### Density, mean nearest-neighbour distance and transverse speed of sound across crystals of two elements

The density, mean nearest-neighbour distance and transverse speed of sound below are computed values. We got them with RPBE in SIESTA 5.4.2, for 11 crystals of two elements. One column doesn't come from the calculations: the mean atomic mass. You get that from the formula.

```
crystal,structure,density (g/cm³),mean nearest-neighbour distance (Å),transverse speed of sound (km/s),mean atomic mass (u)
CoAu,P4/mmm,13.9,2.747,1.6,128
AlIr,CsCl type,13.1,2.622,2.6,110
HfN,WC type,13.0,2.321,3.2,96
FeCo,CsCl type,8.0,2.491,3.3,57
HgTe,zinc blende,7.4,2.879,1.3,164
WO3,ReO3 type,6.8,1.921,4.3,58
InAs,Pa-3,5.5,2.687,2.1,95
GaAs,wurtzite,4.8,2.530,2.8,72
SiO2,rutile,4.1,1.784,7.0,20
GaP,wurtzite,3.8,2.416,3.5,50
MgTe,wurtzite,3.5,2.855,1.8,76
```

Now compare the mean nearest-neighbour distance with the transverse speed of sound. A larger mean nearest-neighbour distance mostly comes with a lower transverse speed of sound. Here's an exception. The mean nearest-neighbour distance of FeCo, 2.491 Å, is larger than the 2.321 Å of HfN. Even so, the transverse speed of sound of FeCo is higher: 3.3 km/s, where HfN has 3.2 km/s. Which crystal has the highest transverse speed of sound? That's SiO2, at 7.0 km/s. The lowest belongs to HgTe, at 1.3 km/s.